**Results for films that contain ruthenium, mean nearest-neighbour distance, work function and density of states near the Fermi level**

For 11 films that contain ruthenium I computed the mean nearest-neighbour distance, work function and density of states near the Fermi level with PBEsol in the unnamed code, and the results are collected in the table below.

```
crystal,crystal structure,film,mean nearest-neighbour distance (Å),work function (eV),DOS within 0.2 eV of the Fermi level (states/eV per atom)
RuWN(100),P4/nmm,7.0 Å,2.183,4.663,0.66
Co6Ru(001),C2/m,5.5 Å,2.388,4.253,1.63
CoCu2Ru(11-20),P3m1,5.1 Å,2.402,4.500,0.99
Al9Co8CuRu2(101),–,"11 Å, Cu at the surface",2.428,4.452,0.66
Co2RhRu2(11-20),R3m,6.5 Å,2.447,4.563,1.42
Al2Ru(10-10),CdI2 type,9.9 Å,2.494,4.346,0.61
Al3CoRu2(100),Cmmm,6.2 Å,2.506,4.824,1.03
Al3Ru4Mo(100),I4/mmm,10.6 Å,2.548,4.942,0.69
Zn3Ru(100),I4/mmm,9.3 Å,2.560,4.567,0.69
Rh4Ru(311),–,"11 Å, Ru at the surface",2.588,4.808,1.54
Ir2Ru3(111),–,"11 Å, Ir at the surface",2.646,5.409,1.11
```

Crystals with a larger work function tend to have a larger mean nearest-neighbour distance as well, though the trend is not strict. The trend breaks for RuWN(100) relative to Al2Ru(10-10), where a larger work function (4.663 eV rather than 4.346 eV) comes with a mean nearest-neighbour distance that is smaller, namely 2.183 Å rather than 2.494 Å.